Calculated substitution energy and distance to the site's neighbours of point defects in crystals that contain sulfur

This table contains 10 point defects in crystals that contain sulfur. Their substitution energy and distance to the site's neighbours were computed with PBEsol in SIESTA 5.4.2.

| crystal | crystal structure | defect | substitution energy (eV) | mean distance to neighbours (Å) |
|---|---|---|---|---|
| KLaSiS4 | P2_1/m | Y-doped, cell of 28 atoms | 0.20 | 2.7863 |
| BiSbS3 | – | Sn-doped, sheet, cell of 20 atoms | 0.20 | 2.7679 |
| Pb4SeS3 | P4/mmm | N-doped, cell of 32 atoms | 3.35 | 2.7406 |
| Li2S | antifluorite | Cd-doped, cell of 48 atoms | 3.35 | 2.7157 |
| ZrHfS4 | P2_1/m | Sb-doped, cell of 24 atoms | 5.08 | 2.6999 |
| Pt3Se4S2 | – | Te-doped, sheet, cell of 27 atoms | 0.26 | 2.6678 |
| Cu3AsS4 | P-43m | Cd-doped, cell of 32 atoms | −0.37 | 2.4970 |
| Cd3HgS4 | Amm2 | Ag-doped, cell of 32 atoms | 1.41 | 2.4749 |
| MgIn2S4 | I4_1/amd | Si-doped, cell of 28 atoms | 1.06 | 2.4163 |
| Zn6SeS5 | P3m1 | As-doped, cell of 36 atoms | 2.94 | 2.3957 |

Within this set, the distance to the site's neighbours gives no clear indication of the substitution energy. The highest substitution energy in the table is found for Sb-doped ZrHfS4 (5.08 eV), the lowest for Cd-doped Cu3AsS4 (−0.37 eV).

Only neutral defects are considered, and the exchange of atoms is taken to be with the pure elements.